## A survey of crystals of space group Pm-3m that contain arsenic: computed band gap, shear modulus, Poisson's ratio and longitudinal speed of sound

For 6 crystals of space group Pm-3m that contain arsenic, the band gap, shear modulus, Poisson's ratio and longitudinal speed of sound listed in the table are results of calculations carried out with CP2K at the LDA level.

```
crystal	band gap (eV)	shear modulus (GPa)	Poisson's ratio	longitudinal speed of sound (km/s)
Ca3AsCl3	1.59	29.86	0.23	5.509
Ca3AsBr3	1.50	27.12	0.23	4.586
Ca3AsI3	1.12	23.28	0.24	4.002
Al4AsP3	0.00	48.11	0.30	6.895
As	0.00	43.27	0.30	4.841
Al4SbAs3	0.00	20.90	0.38	4.737
```

Descending a group in the series Ca3AsCl3 1.59 eV, Ca3AsBr3 1.50 eV, Ca3AsI3 1.12 eV, with all other elements fixed, one finds the band gap decreasing steadily. The data suggest that the band gap is generally smaller in crystals whose Poisson's ratio is higher. Averaged over the 3 crystals that contain calcium, the band gap is 1.40 eV, while the other crystals average 0.00 eV.